## Summary of distance to the site's neighbours and change in volume per atom for vanadium-doped crystals

The distance to the site's neighbours and change in volume per atom of 14 vanadium-doped crystals were calculated with MACE at the MACE-MPA-0 level and are collected in the table.

```json
[
  {"crystal": "NbPO5", "crystal structure": "P4/nmm", "defect": "V-doped, cell of 28 atoms", "mean distance to neighbours (Å)": 1.722, "change in volume (%)": 2.9},
  {"crystal": "Zr3SiO8", "crystal structure": "P-43m", "defect": "V-doped, cell of 48 atoms", "mean distance to neighbours (Å)": 1.860, "change in volume (%)": 0.4},
  {"crystal": "Si2GeN4", "crystal structure": "I-42d", "defect": "V-doped, cell of 28 atoms", "mean distance to neighbours (Å)": 1.885, "change in volume (%)": 0.8},
  {"crystal": "BaTiO3", "crystal structure": "R3m", "defect": "V-doped, −3% biaxial strain in the (0001) plane, cell of 35 atoms", "mean distance to neighbours (Å)": 1.969, "change in volume (%)": -0.2},
  {"crystal": "Li2MgMn3O8", "crystal structure": "R-3m", "defect": "V-doped, cell of 28 atoms", "mean distance to neighbours (Å)": 1.972, "change in volume (%)": 0.6},
  {"crystal": "TiO2", "crystal structure": "Cmmm", "defect": "V-doped, +3% biaxial strain in the (110) plane, cell of 24 atoms", "mean distance to neighbours (Å)": 1.988, "change in volume (%)": -0.2},
  {"crystal": "CrMo3N4", "crystal structure": "P-3m1", "defect": "V-doped, cell of 32 atoms", "mean distance to neighbours (Å)": 2.105, "change in volume (%)": 0.1},
  {"crystal": "TiNb2N3", "crystal structure": "Cmcm", "defect": "V-doped, cell of 24 atoms", "mean distance to neighbours (Å)": 2.172, "change in volume (%)": -0.5},
  {"crystal": "HfSnO4", "crystal structure": "I4_1/amd", "defect": "V-doped, cell of 24 atoms", "mean distance to neighbours (Å)": 2.240, "change in volume (%)": 0.0},
  {"crystal": "TiB2", "crystal structure": "P6/mmm", "defect": "V-doped, cell of 24 atoms", "mean distance to neighbours (Å)": 2.355, "change in volume (%)": -1.2},
  {"crystal": "TiAl6W", "crystal structure": "P4/mmm", "defect": "V-doped, cell of 32 atoms", "mean distance to neighbours (Å)": 2.749, "change in volume (%)": 0.1},
  {"crystal": "Mo3Te4", "crystal structure": "R-3", "defect": "V-doped, cell of 28 atoms", "mean distance to neighbours (Å)": 2.750, "change in volume (%)": -0.4},
  {"crystal": "TiAl4Mo", "crystal structure": "C2/m", "defect": "V-doped, cell of 24 atoms", "mean distance to neighbours (Å)": 2.791, "change in volume (%)": -0.6},
  {"crystal": "PbTe", "crystal structure": "rock salt", "defect": "V-doped, cell of 32 atoms", "mean distance to neighbours (Å)": 3.004, "change in volume (%)": -1.7}
]
```

The distance to the site's neighbours ranges from 1.722 Å for V-doped NbPO5 to 3.004 Å for V-doped PbTe. On the whole, the change in volume per atom is smaller where the distance to the site's neighbours is larger. Not every pair fits. V-doped CrMo3N4 has a distance to the site's neighbours of 2.105 Å and V-doped BaTiO3 one of 1.969 Å, yet the change in volume per atom of V-doped CrMo3N4 (0.1 %) is larger than that of V-doped BaTiO3 (-0.2 %).